Crystals that contain silicon, volume per atom and density

The table lists the volume per atom and density of 15 crystals that contain silicon, calculated with PBE in the unnamed code. Unlike the other columns, the mean atomic mass is fixed by the chemical formula.

| crystal | volume per atom (Å³) | mean atomic mass (u) | density (g/cm³) |
|---|---|---|---|
| Li3Si2N (R-3m) | 12.98 | 15.2 | 1.9 |
| AlSi2 (rutile) | 20.53 | 27.7 | 2.2 |
| Mg2Si3N3 (Cm) | 14.01 | 21.9 | 2.6 |
| TiSi (zinc blende) | 24.27 | 38.0 | 2.6 |
| Si3C4 (P4mm) | 10.52 | 18.9 | 3.0 |
| Si4BN3 (I-42m) | 10.37 | 20.6 | 3.3 |
| Si4Ge (P6/mmm) | 17.44 | 37.0 | 3.5 |
| Si5Ge (P-62m) | 15.37 | 35.5 | 3.8 |
| Si2SnB3 (Imm2) | 14.71 | 34.6 | 3.9 |
| TiSi (P-1) | 15.55 | 38.0 | 4.1 |
| Sr2Si4Bi (P4/mmm) | 27.68 | 70.9 | 4.3 |
| Si2Ge (P-6m2) | 16.25 | 42.9 | 4.4 |
| ZrSiO4 (I4_1/amd) | 11.19 | 30.6 | 4.5 |
| SiSn5 (P-62m) | 25.93 | 103.6 | 6.6 |
| Hf2SiBr (P6/mmm) | 23.66 | 116.2 | 8.2 |

The volume per atom and the mean atomic mass tend to rise together. Compare AlSi2 with Si5Ge: the volume per atom is 20.53 Å³ and 15.37 Å³, so AlSi2 has the larger volume per atom. The mean atomic mass of AlSi2 (27.7 u) is nevertheless lower than that of Si5Ge (35.5 u). The volume per atom ranges from 10.37 Å³ for Si4BN3 to 27.68 Å³ for Sr2Si4Bi. For the 3 crystals that contain nitrogen, the volume per atom averages 12.45 Å³, compared with 18.59 Å³ for all others.